Films that contain germanium: band gap and ionisation energy

Below are the band gap and ionisation energy of 9 films that contain germanium. They were calculated, not measured. The method was optB88-vdW, and the program was VASP. Structures were not relaxed in this step. They had been relaxed beforehand with PBE.

| crystal | crystal structure | film | band gap (eV) | ionisation energy (eV) |
|---|---|---|---|---|
| Ge3C(11-20) | P3m1 | 7.3 Å | 0.2 | 4.691 |
| BeGeAs2(11-20) | R3m | 9.7 Å | 0.2 | 5.273 |
| Si2GeC(100) | Pmn2_1 | 10.0 Å | 0.4 | 5.054 |
| GeSnSe2(11-20) | R3m | 6.2 Å | 0.6 | 4.936 |
| GeSnTeSe(11-20) | R3m | 8.5 Å | 0.8 | 5.030 |
| Si3Ge(100) | P2/m | 19.2 Å, H-capped | 0.8 | 4.884 |
| Ge2TeS(010) | Cm | 4.0 Å | 1.0 | 5.203 |
| SiGe(110) | zinc blende | 9.9 Å, H-capped | 1.2 | 4.810 |
| Si5Ge(11-20) | P3m1 | 7.8 Å, H-capped | 1.3 | 4.965 |

The ionisation energy ranges from 4.691 eV for Ge3C(11-20) to 5.273 eV for BeGeAs2(11-20). The band gaps and the ionisation energies of these crystals appear unrelated.